For 9 films with (010) faces, I calculated the surface energy and mean nearest-neighbour distance with EAM in LAMMPS 22 Jul 2025, and the results are in the table below.

```
crystal	crystal structure	film	surface energy (J/m²)	mean nearest-neighbour distance (Å)
TaW6(010)	Fmmm	4.5 Å	2.463	2.71
Al3Ni(010)	Pnma	7.4 Å	1.438	2.42
WMo4(010)	Fmmm	6.7 Å	2.244	2.71
CoCu5Pt(010)	Cm	5.2 Å	2.122	2.49
AgAu2Pt3(010)	Amm2	4.2 Å	1.818	2.62
TiAl2(010)	Cmmm	12.1 Å	1.089	2.81
W3Mo(010)	Cmmm	4.5 Å	2.458	2.70
TiAl2CoPt2(010)	Amm2	7.8 Å	1.672	2.65
TiTaW2(010)	Cmm2	6.9 Å	2.079	2.76
```

No clear link shows up between the surface energy and the mean nearest-neighbour distance in this set.